# Band gaps for a set of crystals of space group P3m1

The following table collects the calculated band gaps of 9 crystals of space group P3m1. The calculations were carried out in the unnamed plane-wave code at the HSE06+D3(BJ) level. Before these calculations, the structures were relaxed with PBE. The mean atomic mass given in the table is not a result of the calculations but follows directly from the chemical formula.

```
crystal	mean atomic mass (u)	band gap (eV)
Si4GeC5	24.50	2.3
Al3As2P	43.63	2.1
Ti2Si3C5	24.00	1.7
Hf2Si3C5	50.13	1.7
Si4SnC5	29.11	1.4
GaIn2As2P	80.03	0.3
Nb3VC2	58.95	0.0
In2SbP	95.59	0.0
GaIn2As2N	77.20	0.0
```

Averaged over the 3 crystals that contain indium, the band gap is 0.1 eV, compared with 1.5 eV for the others. Crystals with a higher mean atomic mass tend to have a smaller band gap. Of GaIn2As2P and Nb3VC2, it is GaIn2As2P that has the higher mean atomic mass (80.03 u, against 58.95 u for Nb3VC2). Its band gap, however, is larger: 0.3 eV against 0.0 eV.